## Sheets that contain antimony, calculated band gap and ionisation energy

Below are band gap and ionisation energy of 10 sheets that contain antimony. All values come from HSE06 calculations in VASP 6.6.1. All structures had been relaxed with PBE+D3(BJ) before these calculations.

```
crystal,form,band gap (eV),ionisation energy (eV)
BiSb3Te5Se,2 layers,0.6,4.88
Sb4Se3S3,2 layers,0.7,5.57
BiSbI6,single layer,2.9,6.69
SbBrO,single layer,2.6,7.39
SbBr3,2 layers,3.1,7.15
BiSb3Te6,2 layers,0.7,4.88
Sb2Te2O,single layer,1.4,4.98
Bi3SbTe3Se3,2 layers,0.7,5.36
Sb2Se3,2 layers,1.2,5.32
Sb2TeSeS,2 layers,0.7,5.10
```

Separating the 5 crystals that contain tellurium gives a mean ionisation energy of 5.04 eV for them and 6.42 eV for the rest. Crystals with a higher ionisation energy mostly have a larger band gap. An exception: the ionisation energy of Sb4Se3S3 is higher than that of Sb2Te2O (5.57 eV against 4.98 eV), whereas its band gap is smaller (0.7 eV against 1.4 eV).